Calculated band gaps of crystals that contain zinc

The band gaps of 9 crystals that contain zinc are given below. These values come from calculations with LDA in GPAW with local orbitals. Before these calculations, all structures had been relaxed with rev-vdW-DF2. One column is not a calculated result. The mean atomic mass follows from the formula of each crystal.

| crystal | band gap (eV) | mean atomic mass (u) |
|---|---|---|
| MgZnBr4 (P2/m) | 3.09 | 68 |
| ZnGeO2 (P4mm) | 1.48 | 43 |
| MnZnBr4 (P2/m) | 1.34 | 73 |
| Zn2GeTe3 (P3m1) | 0.81 | 98 |
| Zn2SnTe3 (P3m1) | 0.47 | 105 |
| Zn4Se3S (Pmm2) | 0.00 | 66 |
| ZnGeSeS (P-6m2) | 0.00 | 62 |
| ZnSnTeSe (R3m) | 0.00 | 98 |
| ZnPbSeS (P-6m2) | 0.00 | 96 |

Consider only the 4 crystals that contain selenium. Their mean band gap comes to 0.00 eV. The remaining crystals give a mean of 1.44 eV. Plotting the band gap against the mean atomic mass would give a scattered picture. In this table the two show no clear connection.

Keep in mind that LDA tends to give band gaps below the measured values.